## Calculated maximum gap near the Fermi level and maximum atomic spin moment of point defects in crystals that contain manganese

The table below lists the maximum gap near the Fermi level and maximum atomic spin moment of 15 point defects in crystals that contain manganese, all calculated with HSE06 in the unnamed code. These calculations start from structures that had already been relaxed with PBE.

| crystal | crystal structure | defect | max. gap near the Fermi level (eV) | max. spin moment of an atom (μB) |
|---|---|---|---|---|
| Li2MgMn3O8 | R-3m | Fe-doped, cell of 28 atoms | 3.08 | 2.689 |
| SrMn2O4 | I4_1/a | Zn-doped, cell of 28 atoms | 2.81 | 3.211 |
| NaMnO2 | P2/c | Zn-doped, cell of 32 atoms | 1.61 | 3.305 |
| MnAlO3 | P-1 | O vacancy (site 3 of 3), cell of 29 atoms | 2.21 | 3.785 |
| Ba2MnO3 | C2/c | Mn vacancy, cell of 23 atoms | 1.65 | 3.799 |
| Mn5O8 | C2/m | W-doped, cell of 26 atoms | 1.00 | 3.903 |
| MnZnO2 | P1 | Zn vacancy (site 2 of 2), cell of 31 atoms | 0.94 | 4.001 |
| V2MnFeO7 | C2 | O vacancy (site 2 of 4), cell of 32 atoms | 0.76 | 4.079 |
| Mn3O4 | I4_1/amd | S-doped, cell of 28 atoms | 1.60 | 4.100 |
| Mn2NiO3 | P-3m1 | O interstitial, cell of 49 atoms | 2.01 | 4.157 |
| V2Mn2O7 | C2/m | V vacancy, cell of 32 atoms | 2.41 | 4.176 |
| TiMn2SnO6 | R3 | Bi-doped, cell of 40 atoms | 1.87 | 4.210 |
| K2MnPI | Ima2 | K interstitial, cell of 31 atoms | 0.83 | 4.234 |
| MnS | Cmc2_1 | S vacancy, cell of 31 atoms | 2.59 | 4.323 |
| Na4Li2MnCl8 | I4/mmm | Br-doped, cell of 30 atoms | 5.29 | 4.506 |

Sorting by maximum gap near the Fermi level does not bring the maximum atomic spin moment into any recognisable order. With a maximum gap near the Fermi level of 1.61 eV for Zn-doped NaMnO2 and 1.60 eV for S-doped Mn3O4, the two are almost equal there, yet the maximum atomic spin moment is 3.305 μB against 4.100 μB.